Longitudinal speed of sound and bulk modulus calculated for crystals of space group Cm

Using MACE 0.3.16, the longitudinal speed of sound and bulk modulus of the 11 crystals of space group Cm collected in this table were computed with MACE-MPA-0.

```
crystal	longitudinal speed of sound (km/s)	bulk modulus (GPa)
MnFe4Ni11	6.1	190.86
Sc3InO6	6.8	143.16
LaLu3Y2O9	5.3	141.31
Y2ScNbO7	6.1	102.20
Al4B2As5P	5.7	76.90
Al2Ga4SbAs2P3	5.4	74.33
AlGa2In2As5	4.3	58.65
Al2GaSb2As	4.5	54.45
Al2GaInSb4	4.0	47.84
Cu2GeTe3	3.2	41.59
CdCoSe2	2.9	34.65
```

- Of all entries, CdCoSe2 has the lowest bulk modulus at 34.65 GPa, whereas MnFe4Ni11 reaches 190.86 GPa, the highest bulk modulus listed.
- In most cases, a higher bulk modulus goes together with a higher longitudinal speed of sound.
- One deviation concerns LaLu3Y2O9 and Al4B2As5P, where the bulk modulus is higher for LaLu3Y2O9 (141.31 GPa, compared with 76.90 GPa for Al4B2As5P) but the longitudinal speed of sound of LaLu3Y2O9 (5.3 km/s) is lower than that of Al4B2As5P (5.7 km/s).
- Splitting the table into the 3 crystals that contain oxygen and the rest gives mean values of bulk modulus of 128.89 GPa and 72.41 GPa, respectively.